The table lists the density of states near the Fermi level and net spin moment per atom of 6 crystals of space group P-4m2. All values were calculated with r2SCAN in GPAW 26.7.0. Before these calculations, each structure had been relaxed with PBE.

```
crystal      DOS within 0.2 eV of the Fermi level (states/eV per atom)  net moment per atom (μB)
Cr3Ga2Fe3C2                                                        0.8                       1.1
Ga2Fe3Mo3C2                                                        0.7                       0.6
RbScFeN2                                                           0.4                       0.8
Li2VTe2                                                            0.3                       0.6
Li2VSe2                                                            0.3                       0.6
RbScCuN2                                                           0.2                       0.2
```

Of all entries, Cr3Ga2Fe3C2 shows the highest density of states near the Fermi level (0.8 states/eV per atom). The lowest density of states near the Fermi level belongs to RbScCuN2 (0.2 states/eV per atom). Sorting by density of states near the Fermi level roughly sorts by net spin moment per atom in the same direction. The match is not exact. Ga2Fe3Mo3C2 and RbScFeN2 do not fit the tendency. The density of states near the Fermi level is 0.7 states/eV per atom for Ga2Fe3Mo3C2 and 0.4 states/eV per atom for RbScFeN2. The net spin moment per atom is 0.6 μB for Ga2Fe3Mo3C2 and 0.8 μB for RbScFeN2, so the net spin moment per atom of Ga2Fe3Mo3C2 is smaller. The mean density of states near the Fermi level is 0.6 states/eV per atom for the 3 crystals that contain iron. It is 0.3 states/eV per atom for the remaining ones.